For 9 crystals that contain platinum, the table gives the mean nearest-neighbour distance and net spin moment per atom as calculated with PBEsol in VASP.

\begin{tabular}{lrrr}
\hline
crystal & structure & mean nearest-neighbour distance (Å) & net moment per atom (μB) \\
\hline
VPt4Ge & P-6m2 & 2.5490 & 0.2 \\
Ni2Pt3Ru & C2/m & 2.6191 & 0.3 \\
Al2Co2CuPt & P-4m2 & 2.4323 & 0.5 \\
MnNi4Pd2Pt & P4mm & 2.5198 & 0.7 \\
CoPt & P2/m & 2.5672 & 1.1 \\
MnFeNi5Pt & Amm2 & 2.4679 & 1.2 \\
Fe3Ni2Pt & C2/m & 2.4901 & 1.6 \\
Fe7Pd6Pt & P4/mmm & 2.6445 & 1.6 \\
Fe9CoPt2 & C2/m & 2.4531 & 2.2 \\
\hline
\end{tabular}

Fe9CoPt2 has the largest net spin moment per atom in the table (2.2 μB), and VPt4Ge has the smallest net spin moment per atom (0.2 μB). Across the table, the net spin moment per atom gives no clear indication of the mean nearest-neighbour distance.